# Maximum atomic spin moment and gap between filled and empty levels of nitrogen interstitials

Below are 10 nitrogen interstitials. The maximum atomic spin moment and gap between filled and empty levels shown for them are HSE06@PBE results from GPAW. The geometries were fixed in advance. They had been relaxed with PBEsol.

```
crystal   crystal structure                                                                     defect  max. spin moment of an atom (μB)  gap between filled and empty levels (eV)
Si3N4                P6_3/m                                           N interstitial, cell of 29 atoms                             0.162                                       2.2
RbC2N3                 Pbcm                                           N interstitial, cell of 25 atoms                             0.132                                       2.1
GaAl3N4                  Pm                                           N interstitial, cell of 33 atoms                             0.215                                       1.9
GaAlN2                 C222  N interstitial, −1.5% biaxial strain in the (110) plane, cell of 33 atoms                             0.158                                       1.8
AlN                wurtzite                                           N interstitial, cell of 37 atoms                             0.211                                       1.7
Si5GeN8                 I-4                                           N interstitial, cell of 29 atoms                             0.185                                       1.6
Ge2SiN4                  Cc                                           N interstitial, cell of 29 atoms                             0.176                                       1.5
HfSi5N8                 I-4                                           N interstitial, cell of 29 atoms                             0.144                                       1.4
AlBN2                    Pm                                           N interstitial, cell of 33 atoms                             0.183                                       1.4
Hf3Ge3N8                 R3                                           N interstitial, cell of 29 atoms                             0.151                                       1.3
```

In the table, the N interstitial in GaAl3N4 has the largest maximum atomic spin moment. That value is 0.215 μB. At the other end sits the N interstitial in RbC2N3, with 0.132 μB. Now compare the maximum atomic spin moment with the gap between filled and empty levels. In this table there is no clear relation between them.